We ran PET-MAD-S 1.6 in UPET 0.3.1 on 20 crystals of four elements. What came out is the elastic constant C12, Poisson's ratio and longitudinal speed of sound you see in the table.

| crystal | C12 (GPa) | Poisson's ratio | longitudinal speed of sound (km/s) |
|---|---|---|---|
| Ca2InAgSe4 (I-42m) | 38 | 0.448 | 3.3 |
| TiZnCu2Se4 (I-42m) | 63 | 0.377 | 4.2 |
| Ga3InSb2N2 (R3m) | 59 | 0.359 | 4.1 |
| NbAlPtRu (P4mm) | 181 | 0.352 | 5.0 |
| Cd2SiGeO6 (R3) | 156 | 0.344 | 6.5 |
| Be2Cd3Se4S (I-4m2) | 30 | 0.324 | 4.2 |
| AlW6SiC4 (P-6m2) | 157 | 0.306 | 5.5 |
| Ba2AuPtAs2 (P-6m2) | 52 | 0.282 | 3.4 |
| SrAgHSe (P4/nmm) | 26 | 0.277 | 3.7 |
| CaPdBN (P4/nmm) | 91 | 0.275 | 6.2 |
| MgPbSeS (R3m) | 36 | 0.262 | 4.1 |
| Al2GaSbAs2 (I-4m2) | 24 | 0.260 | 5.0 |
| Al3Ga3Sb5P (P3m1) | 34 | 0.256 | 4.6 |
| Na2TiMoO6 (P4/mmm) | 81 | 0.255 | 8.7 |
| YSc2InN4 (I4/mmm) | 93 | 0.225 | 7.7 |
| ZrHfMo2N4 (P-6m2) | 144 | 0.223 | 6.6 |
| ScAl2GaN4 (R-3m) | 132 | 0.210 | 9.7 |
| NaLiTa2O4 (P-3m1) | 85 | 0.206 | 5.6 |
| Zr2Hf2CN2 (I-4m2) | 72 | 0.198 | 6.1 |
| Ti4AlInC2 (P-6m2) | 66 | 0.190 | 7.3 |

For the Poisson's ratio, the two ends are Ca2InAgSe4 at 0.448 and Ti4AlInC2 at 0.190. Now compare the Poisson's ratio with the longitudinal speed of sound. A higher Poisson's ratio mostly comes with a lower longitudinal speed of sound.

Here's an exception. The Poisson's ratio of Cd2SiGeO6, 0.344, is higher than the 0.256 of Al3Ga3Sb5P. Even so, the longitudinal speed of sound of Cd2SiGeO6 is higher: 6.5 km/s, where Al3Ga3Sb5P has 4.6 km/s. Another exception is NbAlPtRu and SrAgHSe. Of the two, NbAlPtRu has the higher Poisson's ratio, 0.352 to 0.277. Yet the longitudinal speed of sound of NbAlPtRu is higher, 5.0 km/s to 3.7 km/s. Here's a pair worth a look. Poisson's ratio: 0.260 for Al2GaSbAs2, 0.255 for Na2TiMoO6. Close. Longitudinal speed of sound: 5.0 km/s and 8.7 km/s. Not close. Now group them. Crystals that contain selenium: 5 of them, mean Poisson's ratio 0.338. All the others: mean Poisson's ratio 0.263.